The minimum direct gap, volume per atom, effective electron mass and density of 12 crystals that contain hafnium are tabulated below. I obtained them from calculations with r2SCAN+rVV10, carried out in VASP 6.6.1.

| crystal | minimum direct gap (eV) | volume per atom (Å³) | electron mass (mₑ) | density (g/cm³) |
|---|---|---|---|---|
| HfO2 (fluorite) | 4.337 | 10.6 | 0.840 | 11.02 |
| HfO2 (P2_1/c) | 4.669 | 11.3 | 1.287 | 10.32 |
| Hf3SnO8 (Pm-3m) | 1.147 | 10.7 | 0.322 | 10.15 |
| HfO2 (Pbcn) | 5.335 | 12.0 | 0.994 | 9.70 |
| Hf3N4 (I-43d) | 2.292 | 15.2 | 0.557 | 9.25 |
| HfSnO3 (cubic perovskite) | 2.089 | 13.8 | 0.258 | 8.33 |
| HfSe2 (P4_2/nmc) | 0.524 | 23.4 | 0.449 | 7.95 |
| HfSe2 (CdI2 type) | 1.781 | 25.2 | 0.491 | 7.39 |
| HfSiC2 (P6_3mc) | 1.347 | 13.0 | 0.534 | 7.35 |
| HfS2 (P4_2/nmc) | 1.079 | 20.1 | 0.465 | 6.67 |
| HfPt2SnS8 (P2/m) | 1.378 | 20.8 | 0.475 | 6.26 |
| HfPdS4 (P2/m) | 0.740 | 20.4 | 0.439 | 5.60 |

In general, a larger minimum direct gap goes with a larger effective electron mass in this set, with some exceptions. Not every crystal fits. Compared with HfS2, HfSnO3 has a larger minimum direct gap (2.089 eV versus 1.079 eV) but a smaller effective electron mass (0.258 mₑ versus 0.465 mₑ). Crystals that contain tin (3 of them) average 0.352 mₑ in effective electron mass, while the remaining ones average 0.673 mₑ.